For 8 films with (11-20) faces, the surface energy, mean nearest-neighbour distance, ionisation energy and electron affinity listed here were calculated with PBEsol, using the unnamed plane-wave code.

\begin{tabular}{lrrrrrr}
\hline
crystal & crystal structure & film & surface energy (J/m²) & mean nearest-neighbour distance (Å) & ionisation energy (eV) & electron affinity (eV) \\
\hline
AlGaBi2(11-20) & P3m1 & 6.7 Å & 0.39 & 2.7315 & 4.506 & 4.4 \\
Al4PN3(11-20) & P3m1 & 6.5 Å & 1.08 & 1.8879 & 4.912 & 3.5 \\
CdHg4Te4Se(11-20) & R3m & 9.1 Å & 0.17 & 2.7148 & 5.027 & 4.3 \\
AlInSbAs(11-20) & P3m1 & 6.5 Å & 0.55 & 2.5399 & 5.105 & 4.4 \\
AlGa4P5(11-20) & R3m & 5.8 Å & 0.96 & 2.3369 & 5.469 & 5.1 \\
Zn2CdSe2S(11-20) & P3m1 & 4.0 Å & 0.34 & 2.3414 & 5.855 & 3.6 \\
MgZnSe2(11-20) & R3m & 8.2 Å & 0.43 & 2.4316 & 5.980 & 3.7 \\
AgBr(11-20) & wurtzite & 8.7 Å & 0.09 & 2.5871 & 6.063 & 4.4 \\
\hline
\end{tabular}

A larger mean nearest-neighbour distance is, for the most part, accompanied by a lower surface energy. One exception is AlGaBi2(11-20): its mean nearest-neighbour distance is larger than that of AgBr(11-20) (2.7315 Å against 2.5871 Å), yet its surface energy, 0.39 J/m², is higher than that of AgBr(11-20), 0.09 J/m². Averaged over the 4 crystals that contain aluminium, the surface energy comes to 0.74 J/m², while the others average 0.26 J/m².